Outward shift of the neighbours and maximum shift of a host atom across a set of nitrogen vacancies

The table lists outward shift of the neighbours and maximum shift of a host atom for 7 nitrogen vacancies. All values were calculated with PBEsol in VASP 6.6.1.

<table>
<tr><th>crystal</th><th>crystal structure</th><th>defect</th><th>mean outward shift of neighbours (Å)</th><th>max. shift of a host atom (Å)</th></tr>
<tr><td>Sc3Ga2N5</td><td>C2/m</td><td>N vacancy (site 3 of 3), cell of 29 atoms</td><td>0.0</td><td>0.08</td></tr>
<tr><td>ZrNbCN</td><td>P4/mmm</td><td>N vacancy, cell of 31 atoms</td><td>0.1</td><td>0.09</td></tr>
<tr><td>BN</td><td>wurtzite</td><td>N vacancy, cell of 35 atoms</td><td>0.0</td><td>0.09</td></tr>
<tr><td>Sc2AlInN4</td><td>P-4m2</td><td>N vacancy (next to 2 In and 2 Sc), cell of 31 atoms</td><td>-0.1</td><td>0.16</td></tr>
<tr><td>Sc3InN4</td><td>I4/mmm</td><td>N vacancy (next to 2 In and 4 Sc), cell of 31 atoms</td><td>0.0</td><td>0.18</td></tr>
<tr><td>Si4GeSnN8</td><td>Pm</td><td>N vacancy (site 7 of 8), cell of 27 atoms</td><td>0.0</td><td>0.19</td></tr>
<tr><td>ScAlN2</td><td>P4/mmm</td><td>N vacancy (next to 4 Al and 2 Sc), cell of 31 atoms</td><td>0.1</td><td>0.35</td></tr>
</table>

Knowing the outward shift of the neighbours of a crystal in this table says little about its maximum shift of a host atom. The maximum shift of a host atom is largest for the N vacancy in ScAlN2 (0.35 Å) and smallest for the N vacancy in Sc3Ga2N5 (0.08 Å).